Crystals that contain indium: effective electron mass, formation energy and mean nearest-neighbour distance

We calculated the effective electron mass, formation energy and mean nearest-neighbour distance of 11 crystals that contain indium with r2SCAN, using VASP. The results are collected in the table.

```json
[
  {"crystal": "KIn3Sb2Te2", "structure": "P-4m2", "electron mass (mₑ)": 0.082, "formation energy (eV/atom)": -0.4993, "mean nearest-neighbour distance (Å)": 2.9062},
  {"crystal": "Sc2GaInO6", "structure": "R-3", "electron mass (mₑ)": 0.462, "formation energy (eV/atom)": -2.8161, "mean nearest-neighbour distance (Å)": 2.0362},
  {"crystal": "AlInO3", "structure": "I4/mcm", "electron mass (mₑ)": 0.249, "formation energy (eV/atom)": -2.4252, "mean nearest-neighbour distance (Å)": 1.9353},
  {"crystal": "Sc2AlIn3N6", "structure": "P2/m", "electron mass (mₑ)": 0.166, "formation energy (eV/atom)": -0.8404, "mean nearest-neighbour distance (Å)": 2.2113},
  {"crystal": "GaInB2N4", "structure": "Pm", "electron mass (mₑ)": 0.284, "formation energy (eV/atom)": -0.4960, "mean nearest-neighbour distance (Å)": 1.6203},
  {"crystal": "AlGaIn3Sb5", "structure": "Cm", "electron mass (mₑ)": 0.026, "formation energy (eV/atom)": -0.2357, "mean nearest-neighbour distance (Å)": 2.7200},
  {"crystal": "GaIn4P5", "structure": "I-4", "electron mass (mₑ)": 0.085, "formation energy (eV/atom)": -0.3931, "mean nearest-neighbour distance (Å)": 2.4606},
  {"crystal": "Al3Ga2InP6", "structure": "P31m", "electron mass (mₑ)": 0.314, "formation energy (eV/atom)": -0.5965, "mean nearest-neighbour distance (Å)": 2.3785},
  {"crystal": "In2O3", "structure": "P-3m1", "electron mass (mₑ)": 0.163, "formation energy (eV/atom)": -1.7075, "mean nearest-neighbour distance (Å)": 2.1602},
  {"crystal": "ScTa2InO8", "structure": "P2", "electron mass (mₑ)": 1.387, "formation energy (eV/atom)": -3.0799, "mean nearest-neighbour distance (Å)": 1.9606},
  {"crystal": "AlGaIn2N4", "structure": "Cm", "electron mass (mₑ)": 0.136, "formation energy (eV/atom)": -0.6006, "mean nearest-neighbour distance (Å)": 1.9647}
]
```

KIn3Sb2Te2 came out with the largest mean nearest-neighbour distance, 2.9062 Å, while GaInB2N4 had the smallest mean nearest-neighbour distance, 1.6203 Å. On the whole, the effective electron mass tended to be smaller where the mean nearest-neighbour distance was larger. Comparing Al3Ga2InP6 with AlGaIn2N4 gave an exception. Al3Ga2InP6 had a larger mean nearest-neighbour distance, 2.3785 Å against 1.9647 Å, and still an effective electron mass that was larger, 0.314 mₑ against 0.136 mₑ. ScTa2InO8 and AlGaIn2N4 had nearly the same mean nearest-neighbour distance (1.9606 Å and 1.9647 Å) but clearly different effective electron masses (1.387 mₑ and 0.136 mₑ).